## Calculated Poisson's ratio, density and Debye temperature of crystals of space group R3m that contain sulfur

The table below lists the Poisson's ratio, density and Debye temperature of 9 crystals of space group R3m that contain sulfur. All values were calculated with Stillinger-Weber in LAMMPS.

| crystal | Poisson's ratio | density (g/cm³) | elastic Debye temperature (K) |
|---|---|---|---|
| Zn3Hg2S5 | 0.355 | 5.8 | 263 |
| Hg5Se2S3 | 0.341 | 7.9 | 186 |
| Hg5Se4S | 0.339 | 8.2 | 172 |
| Zn5Te2S3 | 0.338 | 4.8 | 324 |
| Zn4CdTeS4 | 0.329 | 4.6 | 334 |
| Zn2CdHgS4 | 0.326 | 5.3 | 292 |
| Cd4Te2SeS | 0.278 | 5.7 | 225 |
| Zn3Cd2Se2S3 | 0.275 | 4.9 | 319 |
| Cd5Se4S | 0.250 | 5.6 | 268 |

In most pairs of crystals, the one with the higher Debye temperature has the lower density. The Debye temperature of Zn3Hg2S5 is higher than that of Cd4Te2SeS, 263 K compared with 225 K, and still its density is higher: 5.8 g/cm³ for Zn3Hg2S5, 5.7 g/cm³ for Cd4Te2SeS. Splitting the table into the 5 crystals that contain zinc and the rest gives mean Debye temperature values of 306 K and 213 K. The highest Debye temperature in this set belongs to Zn4CdTeS4 (334 K) and the lowest to Hg5Se4S (172 K).